# Band gaps of crystals that contain oxygen

Calculations with PBE0 in the unnamed code give the band gaps of the 15 crystals that contain oxygen listed in the table below. One column stands apart: the mean atomic mass is fixed by the formula and is not a result of the calculations.

\begin{tabular}{lrr}
\hline
crystal & mean atomic mass (u) & band gap (eV) \\
\hline
SiO2 (P3\_221) & 20.0 & 8.6 \\
SiO2 (I-42d) & 20.0 & 8.4 \\
SiO2 (P6\_422) & 20.0 & 8.3 \\
SiO2 (P4\_2/nmc) & 20.0 & 7.9 \\
SiO2 (I4/mmm) & 20.0 & 7.9 \\
Li2O (antifluorite) & 10.0 & 7.4 \\
CaO (rock salt) & 28.0 & 6.0 \\
Gd2O3 (P-3m1) & 72.5 & 6.0 \\
LaAlO3 (R-3c) & 42.8 & 5.7 \\
SrO (CsCl type) & 51.8 & 5.1 \\
Ga2O3 (C2/m) & 37.5 & 4.9 \\
BaTiO3 (R3m) & 46.6 & 4.6 \\
KNbO3 (Amm2) & 36.0 & 4.4 \\
Na2O (antifluorite) & 20.7 & 4.2 \\
SnO (rock salt) & 67.4 & 1.7 \\
\hline
\end{tabular}

On the whole, the band gap is smaller where the mean atomic mass is higher. This is a tendency, not a strict law. Gd2O3 is an exception: its mean atomic mass is higher than that of Na2O (72.5 u against 20.7 u), yet its band gap is larger, 6.0 eV against 4.2 eV. The band gap spans a range from 1.7 eV for SnO up to 8.6 eV for SiO2 (P3_221).